# A table of effective hole mass and band gap for crystals that contain lead

Here we summarize PBEsol calculations in Quantum ESPRESSO 7.5 of the effective hole mass and band gap for 8 crystals that contain lead. The mean atomic mass is included for reference and follows from the formula, not from any calculation. One caution: calculations of this type do not show which of these crystals can be made, and some of them exist only on paper.

```
crystal     structure  hole mass (mₑ)  band gap (eV)  mean atomic mass (u)
ZrGePb2N4          Cm            0.80          1.716                 79.29
PbSbAsO6        P-31c            0.65          1.988                 55.54
GePb4Te4Se        R3m            0.21          0.427                149.08
Cd2PbTe2Se         Cm            0.57          0.787                127.70
Pb5Te2SeS2       I4mm            0.26          0.452                143.43
RbPbI2Br       P4/mmm            0.12          1.195                125.27
MgPbF4         P4/mmm            1.89          3.651                 51.25
ScNbPb2O6        Amm2            0.57          2.650                 64.83
```

In this table, MgPbF4 has the largest band gap, at 3.651 eV, and GePb4Te4Se the smallest, at 0.427 eV. The mean atomic mass and the band gap tend to move in opposite directions, so a higher mean atomic mass usually comes with a smaller band gap. The trend does not hold for ScNbPb2O6 and PbSbAsO6. With 64.83 u against 55.54 u, ScNbPb2O6 has the higher mean atomic mass, and still its band gap, at 2.650 eV, is larger than that of PbSbAsO6, at 1.988 eV.